# Table of volume per atom, lattice parameter c and density for crystals of space group Pbcn that contain oxygen

For 7 crystals of space group Pbcn that contain oxygen, the volume per atom, lattice parameter c and density were calculated with r2SCAN+D3(BJ) using the unnamed code. The results are collected in the following table.

| crystal | volume per atom (Å³) | c (Å) | density (g/cm³) |
|---|---|---|---|
| SnO2 | 11.8 | 5.227 | 7.1 |
| GeO2 | 9.1 | 4.761 | 6.4 |
| Ga2O3 | 9.3 | 5.097 | 6.7 |
| LaSbO4 | 15.0 | 5.117 | 6.0 |
| In2O3 | 12.2 | 5.597 | 7.5 |
| NbAlO4 | 10.0 | 4.748 | 5.1 |
| Y2O3 | 14.0 | 5.862 | 5.4 |

Among the entries, Y2O3 has the largest lattice parameter c, at 5.862 Å, and NbAlO4 has the smallest lattice parameter c, at 4.748 Å. Crystals with a larger volume per atom tend to have a larger lattice parameter c as well, although the relation is not strict. A counterexample is provided by LaSbO4 and In2O3. The former has the larger volume per atom, 15.0 Å³ as opposed to 12.2 Å³, but the smaller lattice parameter c, 5.117 Å as opposed to 5.597 Å.